**Crystals of space group R-3: formation energy and minimum direct gap**

We compute the formation energy and minimum direct gap of 15 crystals of space group R-3 with PBEsol, using GPAW, and collect the results in the table.

| crystal | formation energy (eV/atom) | minimum direct gap (eV) |
|---|---|---|
| Zr3SnO8 | -2.959 | 3.6 |
| MgTiB2O6 | -2.739 | 3.0 |
| Ti3SnO8 | -2.587 | 1.9 |
| TiCdB2O6 | -2.403 | 2.9 |
| CdTiO3 | -2.327 | 3.1 |
| MgMnO3 | -2.163 | 1.9 |
| BaNi2P2O8 | -2.017 | 1.6 |
| HfWH2O6 | -1.995 | 2.5 |
| In6TeO12 | -1.566 | 1.2 |
| CrIn6O12 | -1.560 | 1.0 |
| BaNi2As2O8 | -1.438 | 1.6 |
| BaNi2Sb2O8 | -1.338 | 0.3 |
| TiZnBr6 | -1.129 | 1.2 |
| LaCu3S3 | -0.929 | 1.4 |
| BaNi2N2O8 | -0.718 | 1.2 |

A larger minimum direct gap tends to go with a lower formation energy in this set. LaCu3S3 and CrIn6O12 run against this tendency: LaCu3S3 has the larger minimum direct gap of the two (1.4 eV against 1.0 eV), yet its formation energy, -0.929 eV/atom, is higher than that of CrIn6O12, -1.560 eV/atom. The mean minimum direct gap reaches 1.2 eV among the 4 crystals that contain barium and 2.2 eV among the rest.